A computational survey of Debye temperature, estimated Vickers hardness and lattice parameter a in crystals of space group P3m1 that contain phosphorus

This table collects PET-OMat-S results for the Debye temperature, estimated Vickers hardness and lattice parameter a of 10 crystals of space group P3m1 that contain phosphorus. I performed the calculations with UPET 0.3.1.

\begin{tabular}{lrrr}
\hline
crystal & elastic Debye temperature (K) & estimated Vickers hardness (GPa) & a (Å) \\
\hline
GaBPN & 733.4 & 17 & 3.220 \\
GaBP2 & 585.0 & 11 & 3.519 \\
Al2Ga6AsP7 & 421.4 & 7 & 3.905 \\
Al2InP3 & 415.1 & 6 & 3.994 \\
In3P2N & 293.4 & 5 & 4.001 \\
Al3Ga3As5P & 361.8 & 6 & 4.024 \\
AlInP2 & 375.6 & 6 & 4.043 \\
AlIn2AsP2 & 307.2 & 5 & 4.150 \\
In4As3P & 243.9 & 4 & 4.330 \\
AlIn2Sb2P & 233.6 & 4 & 4.440 \\
\hline
\end{tabular}

I observe a tendency for the estimated Vickers hardness to decrease as the lattice parameter a increases, with some exceptions. Compare AlInP2 and In3P2N. The lattice parameter a of AlInP2 is larger (4.043 Å against 4.001 Å), but its estimated Vickers hardness is higher (6 GPa against 5 GPa), contrary to the tendency. The 6 crystals that contain indium have a mean lattice parameter a of 4.160 Å, against 3.667 Å for the rest. AlIn2Sb2P shows the largest lattice parameter a in the table, 4.440 Å, while GaBPN shows the smallest, 3.220 Å.